Listed below are 9 crystals of space group I-42m that contain oxygen together with their band gap and lattice parameter a. These values were obtained from calculations with HSE06 performed in VASP. The mean atomic mass given in the table was not a result of the calculations but followed directly from the chemical formula.

| crystal | band gap (eV) | a (Å) | mean atomic mass (u) |
|---|---|---|---|
| Li3PO4 | 8.0 | 4.3237 | 14.5 |
| Al4CN2O | 3.0 | 4.3843 | 20.5 |
| Li3VO4 | 5.8 | 4.4246 | 17.0 |
| Li3NbO4 | 7.1 | 4.5156 | 22.2 |
| Li3BiO4 | 3.1 | 4.5763 | 36.7 |
| HfSn3O8 | 3.5 | 5.0247 | 55.2 |
| Zr3TiO8 | 5.2 | 5.0285 | 37.5 |
| Hf3SnO8 | 5.6 | 5.0417 | 65.2 |
| SrCaTi2O6 | 3.7 | 5.4294 | 31.9 |

Crystals with a higher mean atomic mass generally also had a larger lattice parameter a. An exception to this tendency was HfSn3O8: its mean atomic mass was higher than that of SrCaTi2O6 (55.2 u against 31.9 u), yet its lattice parameter a was smaller (5.0247 Å against 5.4294 Å). The largest lattice parameter a in the table was found for SrCaTi2O6 (5.4294 Å), the smallest for Li3PO4 (4.3237 Å).